For 11 crystals of space group I-4 I computed the volume per atom and effective electron mass with BEEF-vdW in VASP. The table gives the results.

\begin{tabular}{lrr}
\hline
crystal & volume per atom (Å³) & electron mass (mₑ) \\
\hline
MgCdSn2P4 & 26.12 & 0.1 \\
AlAgSnTe4 & 35.45 & 0.4 \\
HfGe2SnO8 & 10.77 & 0.3 \\
MgCuAgSiSe4 & 24.66 & 0.1 \\
MgBeGe2As4 & 23.19 & 0.2 \\
ZrAlAgTe4 & 36.29 & 0.7 \\
ZnBeGe2N4 & 10.63 & 0.2 \\
MgBeSi2As4 & 21.85 & 0.2 \\
ZrHfGe2O8 & 10.74 & 0.9 \\
TiAlAgTe4 & 34.27 & 0.8 \\
MgCdGe2P4 & 23.01 & 0.1 \\
\hline
\end{tabular}

There is no clear pattern connecting the volume per atom with the effective electron mass in these data. ZrAlAgTe4 has the largest volume per atom in the table (36.29 Å³), and ZnBeGe2N4 has the smallest volume per atom (10.63 Å³).